# Table of gap between filled and empty levels and maximum atomic spin moment for point defects in crystals that contain silicon

This table collects calculated gap between filled and empty levels and maximum atomic spin moment for 9 point defects in crystals that contain silicon, obtained with PBEsol in CP2K. Before these calculations, all structures had been relaxed with r2SCAN.

```
crystal       crystal structure                                      defect  gap between filled and empty levels (eV)  max. spin moment of an atom (μB)
SiGeO4                       Cm                                     16.7% B                                      0.37                             0.431
HfSi2Ge2SnN8                 P1  Ge vacancy (site 1 of 2), cell of 27 atoms                                      0.14                             0.644
SiGe4SnN8                   I-4                  In-doped, cell of 28 atoms                                      0.08                             0.471
Al2SiO5                     P-1                  Zn-doped, cell of 32 atoms                                      0.03                             0.322
Ti5SiN8                     I-4            N interstitial, cell of 29 atoms                                      0.02                             0.307
Zn4SiSnO8                 F-43m                   P-doped, cell of 56 atoms                                      0.00                             0.601
BaSi2                      Pnma                  Mn-doped, cell of 24 atoms                                      0.00                             4.406
Si3N4                     I-43d                  Bi-doped, cell of 28 atoms                                      0.00                             0.233
HfSiC2                    P-4m2                   B-doped, cell of 32 atoms                                      0.00                             0.538
```

In this table, gap between filled and empty levels and maximum atomic spin moment show no clear relation. The maximum atomic spin moment ranges from 0.233 μB for Bi-doped Si3N4 to 4.406 μB for Mn-doped BaSi2.